## Minimum direct gap, electron affinity and ionisation energy of films with (11-20) faces that contain antimony

We ran LDA calculations in GPAW 26.7.0 on 18 films with (11-20) faces that contain antimony, and the table shows the resulting minimum direct gap, electron affinity and ionisation energy. Structure relaxation was done separately with PBE before the calculations shown here.

| crystal | crystal structure | film | minimum direct gap (eV) | electron affinity (eV) | ionisation energy (eV) |
|---|---|---|---|---|---|
| B3SbP2(11-20) | P3m1 | 8.5 Å | 0.36 | 4.84 | 5.0 |
| GaInSbP(11-20) | R3m | 6.4 Å | 0.28 | 4.81 | 5.0 |
| In6BiSb3P2(11-20) | – | 7 Å, P at the surface | 0.44 | 4.67 | 5.0 |
| In6BiSb3As2(11-20) | – | 7 Å, As at the surface | 0.41 | 4.62 | 5.0 |
| In2B2SbP3(11-20) | – | 7 Å, Sb at the surface | 0.60 | 4.53 | 4.8 |
| Ga2SbAs(11-20) | R3m | 10.6 Å | 0.38 | 4.53 | 4.9 |
| Sb(11-20) | R-3m | 6.6 Å | 0.48 | 4.44 | 4.8 |
| Ga3SbAs2(11-20) | P3m1 | 10.4 Å | 0.62 | 4.38 | 5.0 |
| In2SbAs(11-20) | P3m1 | 9.1 Å | 0.79 | 4.33 | 5.1 |
| CdSnSb2(11-20) | R3m | 4.7 Å | 0.71 | 4.31 | 5.0 |
| In3SbP2(11-20) | P3m1 | 8.7 Å | 0.83 | 4.31 | 5.1 |
| AlGaSbP(11-20) | R3m | 8.3 Å | 1.01 | 4.29 | 5.2 |
| In2SbP(11-20) | P3m1 | 8.9 Å | 0.89 | 4.27 | 5.2 |
| Ga2SbP(11-20) | – | 8 Å, Sb at the surface | 1.13 | 4.16 | 5.2 |
| Ga4BiSbP2(11-20) | – | 8 Å, Bi at the surface | 1.03 | 3.98 | 4.9 |
| GaInSb2(11-20) | R3m | 4.5 Å | 1.32 | 3.89 | 4.9 |
| InSb(11-20) | wurtzite | 4.7 Å | 1.39 | 3.67 | 5.1 |
| CaGa2Sb2(11-20) | R-3m | 4.4 Å | 0.89 | 3.64 | 4.4 |

Sorting the table by electron affinity shows the minimum direct gap mostly falling, so crystals with a larger electron affinity usually have a smaller minimum direct gap. Ga2SbP(11-20) and CaGa2Sb2(11-20) break the pattern: Ga2SbP(11-20) has the larger electron affinity of the two (4.16 eV versus 3.64 eV), and still its minimum direct gap (1.13 eV) is larger than that of CaGa2Sb2(11-20) (0.89 eV).